**Computed formation energy and maximum zone-centre phonon frequency without LO shift across crystals of space group Amm2**

Runs with SevenNet-0 in SevenNet give the formation energy and maximum zone-centre phonon frequency without LO shift of 7 crystals of space group Amm2 shown below. The atomic mass column needs no calculation. Each value derives from the formula.

| crystal | formation energy (eV/atom) | mean atomic mass (u) | max. phonon at Γ, no LO shift (cm⁻¹) |
|---|---|---|---|
| MgZr4ZnO10 | -3.01 | 38 | 673 |
| GeSiO3 | -1.88 | 30 | 906 |
| Hf2Al3Au3 | -0.50 | 129 | 281 |
| Si15C | 0.10 | 27 | 574 |
| In2Cu3Bi | 0.14 | 105 | 182 |
| Ge15C | 0.15 | 69 | 521 |
| Sn15C | 0.22 | 112 | 471 |

A higher mean atomic mass mostly comes with a lower maximum zone-centre phonon frequency without LO shift. Exceptions exist, among them MgZr4ZnO10 and Si15C. The mean atomic mass of MgZr4ZnO10 is higher (38 u versus 27 u), while its maximum zone-centre phonon frequency without LO shift is higher (673 cm⁻¹ versus 574 cm⁻¹). The highest maximum zone-centre phonon frequency without LO shift belongs to GeSiO3 (906 cm⁻¹), the lowest to In2Cu3Bi (182 cm⁻¹).